## Minimum direct gap and mean nearest-neighbour distance of crystals that contain magnesium

This table covers 11 crystals that contain magnesium. Its columns give the minimum direct gap and mean nearest-neighbour distance, computed with PBE+D3(BJ) using CP2K. The mean atomic mass is the exception among the columns. It follows from the formula alone.

```
crystal   structure  minimum direct gap (eV)  mean nearest-neighbour distance (Å)  mean atomic mass (u)
MgSiO3          R3c                    5.216                                 1.82                  20.1
MgSiO3          R-3                    5.887                                 1.82                  20.1
MgZn4O5         R3m                    0.935                                 1.99                  36.6
MgZnO2         P3m1                    1.694                                 1.99                  30.4
MgO           Pm-3n                    2.830                                 2.00                  20.2
K2MgH4       I4/mmm                    4.005                                 2.21                  15.2
Mg3SeS2       I-4m2                    2.776                                 2.48                  36.0
Mg2SnS3        Immm                    1.195                                 2.62                  43.9
MgZn3Te4       Amm2                    1.273                                 2.66                  91.4
Mg2SnSe3       Immm                    1.072                                 2.76                  67.4
NaMgAs       P4/nmm                    1.103                                 2.77                  40.7
```

Compare MgZn4O5 and Mg3SeS2. Their mean atomic mass is nearly the same, 36.6 u and 36.0 u. Their mean nearest-neighbour distance is clearly different, 1.99 Å and 2.48 Å. Now compare the mean atomic mass with the mean nearest-neighbour distance. Crystals whose mean atomic mass is higher mostly have a larger mean nearest-neighbour distance too. This is a tendency, not a strict rule. Compare MgZn4O5 with K2MgH4. The mean atomic mass is 36.6 u for MgZn4O5 and 15.2 u for K2MgH4. The mean nearest-neighbour distance is 1.99 Å for MgZn4O5 and 2.21 Å for K2MgH4. So here the trend breaks, since the mean nearest-neighbour distance of MgZn4O5 is smaller.